For 12 crystals of space group Pm-3m that contain nitrogen, the lattice parameter a and density of states near the Fermi level were calculated with LDA using GPAW, and the results are collected below. The mean atomic mass in the table is not a calculated result. It follows directly from the formula.

| crystal | a (Å) | DOS within 0.2 eV of the Fermi level (states/eV per atom) | mean atomic mass (u) |
|---|---|---|---|
| Lu3InN | 4.5671 | 0.35 | 131 |
| HfNb3CN3 | 4.3907 | 0.44 | 64 |
| Zr3HfCN3 | 4.5296 | 0.28 | 63 |
| Sc3InN | 4.3641 | 0.44 | 53 |
| Sc3AgN | 4.3277 | 1.41 | 51 |
| GaNi3N | 3.6921 | 0.36 | 52 |
| Sc3AlN | 4.3255 | 0.44 | 35 |
| Mn3GaN | 3.6949 | 0.67 | 50 |
| Al3RhN | 3.8973 | 0.28 | 40 |
| GaCo3N | 3.6660 | 0.90 | 52 |
| HfTi3CN3 | 4.2862 | 0.33 | 47 |
| HfTa3CN3 | 4.3878 | 0.38 | 97 |

Crystals with a higher mean atomic mass mostly have a larger lattice parameter a as well. GaCo3N does not fit this tendency. Its mean atomic mass is higher than that of Sc3AlN (52 u against 35 u), yet its lattice parameter a is smaller (3.6660 Å against 4.3255 Å). The largest lattice parameter a belongs to Lu3InN, and the smallest to GaCo3N. Averaged over the 3 crystals that contain gallium, the lattice parameter a is 3.6843 Å. For the rest it is 4.3418 Å.

Not every crystal here has necessarily been made. Calculations like these cannot tell which ones can be, and some exist only on paper.